Median optical transition energy and effective hole mass for a set of crystals that contain germanium

The following table gathers 13 crystals that contain germanium, together with their median optical transition energy and effective hole mass as calculated at the r2SCAN level in VASP.

\begin{tabular}{lrr}
\hline
crystal & median optical transition energy (eV) & hole mass (mₑ) \\
\hline
Mg2Ag4GeSnSe8 (C2) & 4.73 & 0.4 \\
Sr2SiGeO6 (P4/mmm) & 11.33 & 0.9 \\
Li8GeSnO8 (Amm2) & 10.25 & 1.6 \\
MgAg2GeSe4 (I-4) & 4.83 & 0.4 \\
MgGeP2 (I-42d) & 4.70 & 0.3 \\
Sr2SiGeO6 (Pmma) & 11.31 & 1.1 \\
Ge2PN3 (P2\_1) & 4.92 & 0.6 \\
MgGe2SeS2 (I4/mmm) & 2.47 & 0.1 \\
Ge3PbTe4 (R3m) & 2.37 & 0.3 \\
MgBe3Ge4P8 (C2) & 4.86 & 0.3 \\
ZnGeO3 (R3c) & 10.30 & 2.5 \\
Mg3BeGe4P8 (C2) & 4.70 & 0.3 \\
GeO2 (Pbca) & 11.27 & 3.7 \\
\hline
\end{tabular}

The median optical transition energy is highest for Sr2SiGeO6 (P4/mmm), at 11.33 eV, and lowest for Ge3PbTe4, at 2.37 eV. If you plot the median optical transition energy against the effective hole mass, most points follow a rising trend, so a larger effective hole mass usually means a higher median optical transition energy. Contrary to this tendency, ZnGeO3 has a larger effective hole mass than Sr2SiGeO6 (P4/mmm) (2.5 mₑ against 0.9 mₑ), while its median optical transition energy is lower (10.30 eV against 11.33 eV). A mean median optical transition energy of 10.89 eV is found for the 5 crystals that contain oxygen, against 4.20 eV for all the others. These results do not establish that every crystal listed can be made, and some of them exist only on paper.